Films that contain tellurium: calculated minimum direct gap, ionisation energy and mean nearest-neighbour distance

Below are the minimum direct gap, ionisation energy and mean nearest-neighbour distance for 14 films that contain tellurium. All values come from PBEsol calculations that I ran in Quantum ESPRESSO 7.5.

| crystal | crystal structure | film | minimum direct gap (eV) | ionisation energy (eV) | mean nearest-neighbour distance (Å) |
|---|---|---|---|---|---|
| Zn4CdTe5(11-20) | R3m | 6.5 Å | 1.73 | 5.22 | 2.612 |
| NaLaTe2(10-10) | R-3m | 4.0 Å | 0.60 | 4.46 | 3.002 |
| LaTeF(100) | P4/nmm | 10.6 Å | 1.17 | 4.28 | 2.652 |
| Pb4TeSeS2(100) | C2/m | 21.1 Å | 0.59 | 5.16 | 2.882 |
| Cd2TeSe(11-20) | R3m | 4.5 Å | 1.91 | 5.54 | 2.618 |
| MgCd4Te3Se2(100) | I-4m2 | 9.0 Å | 1.38 | 5.36 | 2.670 |
| Hg2TeS(11-20) | R3m | 6.6 Å | 0.74 | 5.21 | 2.572 |
| ZnTe(10-10) | wurtzite | 3.7 Å | 2.23 | 5.38 | 2.568 |
| RbAuTe(001) | Pmma | 7.2 Å | 1.17 | 3.64 | 2.952 |
| BeTe(110) | zinc blende | 5.9 Å | 1.72 | 5.43 | 2.382 |
| Pb6Te5Se(10-10) | P-3m1 | 3.9 Å | 0.44 | 4.50 | 2.931 |
| SnPb4TeSe4(11-20) | R3m | 4.3 Å | 1.32 | 4.66 | 2.808 |
| Zn2Cd2TeSe3(010) | Cm | 4.2 Å | 2.39 | 5.83 | 2.448 |
| HgCdTe2(11-20) | P3m1 | 6.9 Å | 1.40 | 5.30 | 2.770 |

I find the highest ionisation energy for Zn2Cd2TeSe3(010), 5.83 eV, and the lowest ionisation energy for RbAuTe(001), 3.64 eV. Crystals with a higher ionisation energy tend to have a larger minimum direct gap as well, though not in every case. One exception is Pb4TeSeS2(100): its ionisation energy is higher than that of LaTeF(100) (5.16 eV against 4.28 eV), yet its minimum direct gap is smaller (0.59 eV against 1.17 eV). I split the table into the 5 crystals that contain cadmium and the remainder. The mean ionisation energy is 5.45 eV in the first group and 4.75 eV in the second. A close match in ionisation energy does not mean a close match in minimum direct gap. ZnTe(10-10) (5.38 eV) and HgCdTe2(11-20) (5.30 eV) show this, with minimum direct gaps of 2.23 eV and 1.40 eV.